**The volume per atom and lattice parameter c of crystals of space group Fmm2 from calculation**

We calculated the volume per atom and lattice parameter c of 10 crystals of space group Fmm2 with BEEF-vdW, using VASP 6.6.1, and collected the results in the table below.

```
crystal       volume per atom (Å³)  c (Å)
AlCu2Sn3                    20.255   9.45
Pb2Se3S                     27.663   9.17
ZnCu2PbSe2S2                23.599  11.39
HfTa3Si2                    16.733   8.80
TiZnCu2Se2S2                21.348  11.02
ZrTa3Si2                    16.894   8.82
ZnCu2SnSe2S2                22.663  11.38
TiTa3Si2                    16.015   8.71
Pb2SeS3                     25.758   8.93
Ta3NbSi2                    16.263   8.76
```

Among these crystals, the volume per atom was largest for Pb2Se3S, with 27.663 Å³, and smallest for TiTa3Si2, with 16.015 Å³. The data showed a general tendency for the volume per atom to be larger where the lattice parameter c was larger.

One deviation concerned TiZnCu2Se2S2 and Pb2SeS3. Although TiZnCu2Se2S2 had the larger lattice parameter c, with 11.02 Å against 8.93 Å, its volume per atom (21.348 Å³) was smaller than that of Pb2SeS3 (25.758 Å³). The mean volume per atom was 25.673 Å³ among the 3 crystals that contain lead and 18.596 Å³ among the others. Replacing one element by the next member of its group did not change the volume per atom in a single direction: TiTa3Si2 16.015 Å³, ZrTa3Si2 16.894 Å³, HfTa3Si2 16.733 Å³.